The table below lists the effective electron mass, effective hole mass, lattice parameter a and band gap of 7 crystals of space group I4/mcm that contain tellurium, all calculated with r2SCAN in VASP.

```
crystal  electron mass (mₑ)  hole mass (mₑ)   a (Å)  band gap (eV)
K4PbTe3               0.153             0.2  9.3279           1.38
KInTe2                0.303             0.6  8.7347           1.36
NaInTe2               0.252             0.5  8.3714           1.01
AlTlTe2               0.382             0.5  8.6494           0.97
BaTe2                 0.386             0.4  7.2503           0.74
AlGaTe2               0.469             0.4  8.3057           0.58
CdPbTe2               0.214             1.1  8.0932           0.47
```

- The largest lattice parameter a in the table was found for K4PbTe3 (9.3279 Å), the smallest lattice parameter a for BaTe2 (7.2503 Å).
- Crystals with a larger lattice parameter a mostly had a larger band gap as well.
- Comparing AlTlTe2 with NaInTe2 went against the tendency: the lattice parameter a of AlTlTe2 was larger (8.6494 Å against 8.3714 Å), yet its band gap was smaller (0.97 eV against 1.01 eV).